In this exercise we work with 8 crystals of four elements, whose volume per atom and maximum zone-centre phonon frequency without LO shift were computed at the SevenNet-0 level in SevenNet. Keep in mind that the mean atomic mass follows from the formula alone.

| crystal | structure | volume per atom (Å³) | mean atomic mass (u) | max. phonon at Γ, no LO shift (cm⁻¹) |
|---|---|---|---|---|
| CsRb3Br2F2 | I4/mmm | 35.7 | 73.4 | 126.7 |
| InCuPCl | P-6m2 | 23.8 | 61.2 | 247.4 |
| HfTiNbN3 | Imm2 | 10.9 | 60.2 | 477.7 |
| Sr2MnSnO6 | I4/m | 12.7 | 44.5 | 636.8 |
| Sc2AlGaO6 | R3 | 10.5 | 28.3 | 655.7 |
| LuYSc2O6 | P4/mmm | 12.9 | 45.0 | 804.2 |
| Na3TaNb2O9 | Cmmm | 12.8 | 38.6 | 882.6 |
| Na6AsPO8 | P23 | 14.0 | 23.2 | 960.5 |

Reading down the column, Na6AsPO8 has the highest maximum zone-centre phonon frequency without LO shift, 960.5 cm⁻¹, and CsRb3Br2F2 the lowest, 126.7 cm⁻¹. As a rule, though not without exceptions, a higher mean atomic mass goes with a lower maximum zone-centre phonon frequency without LO shift in this table.

Compare LuYSc2O6 with Sr2MnSnO6. With 45.0 u against 44.5 u, LuYSc2O6 has the higher mean atomic mass, and still its maximum zone-centre phonon frequency without LO shift is higher: 804.2 cm⁻¹ against 636.8 cm⁻¹. The 5 crystals that contain oxygen have a mean maximum zone-centre phonon frequency without LO shift of 788.0 cm⁻¹. The others average 283.9 cm⁻¹.